**Computed density and volume per atom of crystals of space group P4/nmm**

This page collects 8 crystals of space group P4/nmm together with their density and volume per atom, which we calculated with r2SCAN using VASP.

```
crystal  density (g/cm³)  volume per atom (Å³)
LaTeCl              5.81                28.768
YClO                4.60                16.896
TiTa               10.74                17.694
RbMnBi              5.71                33.842
SrMgSi              3.00                25.802
BaScGeF             4.49                25.303
WSe3                5.00                34.918
ThBi2              11.16                32.239
```

We could not find any clear connection between the density and the volume per atom in these crystals. In g/cm³, the density equals 1.6605 times the mean atomic mass in u divided by the volume per atom in Å³. Looking at the volume per atom, the values span from 16.896 Å³ for YClO to 34.918 Å³ for WSe3.